Calculated maximum shift of a host atom and gap between filled and empty levels of point defects in crystals that contain germanium

For 8 point defects in crystals that contain germanium, the maximum shift of a host atom and gap between filled and empty levels were calculated with GFN1-xTB, using tblite 0.8.0, and are collected in the table that follows.

```
crystal   crystal structure                                                                      defect  max. shift of a host atom (Å)  gap between filled and empty levels (eV)
Si4Ge5Sn               Imm2                                  Si vacancy (site 1 of 2), cell of 29 atoms                          2.068                                     0.000
Si3Ge5                   Cm                          Si-on-Ge antisite (site 7 of 10), cell of 32 atoms                          0.048                                     0.129
Si3Ge4Sn               P3m1                           Si-on-Ge antisite (site 5 of 8), cell of 48 atoms                          0.061                                     0.000
SiGe7                  Amm2                                  Ge vacancy (site 1 of 5), cell of 31 atoms                          0.167                                     0.000
Si5Ge6Sn               P3m1                           Sn-on-Ge antisite (site 6 of 6), cell of 36 atoms                          0.161                                     0.071
SiGe5                    R3                           Si-on-Ge antisite (site 5 of 6), cell of 24 atoms                          0.041                                     0.153
Si7Ge                   R3m    H interstitial, +1% biaxial strain in the (0001) plane, cell of 33 atoms                          0.956                                     0.000
Si3Ge                  Pmm2  Si-on-Ge antisite, +1% biaxial strain in the (100) plane, cell of 32 atoms                          0.059                                     0.064
```

The maximum shift of a host atom and the gap between filled and empty levels tend to move in opposite directions: where the maximum shift of a host atom is larger, the gap between filled and empty levels is mostly smaller. The tendency does not hold in every case. Compare the Sn-on-Ge antisite in Si5Ge6Sn and the Si-on-Ge antisite in Si3Ge4Sn: the former has the larger maximum shift of a host atom (0.161 Å against 0.061 Å), but its gap between filled and empty levels is larger (0.071 eV against 0.000 eV).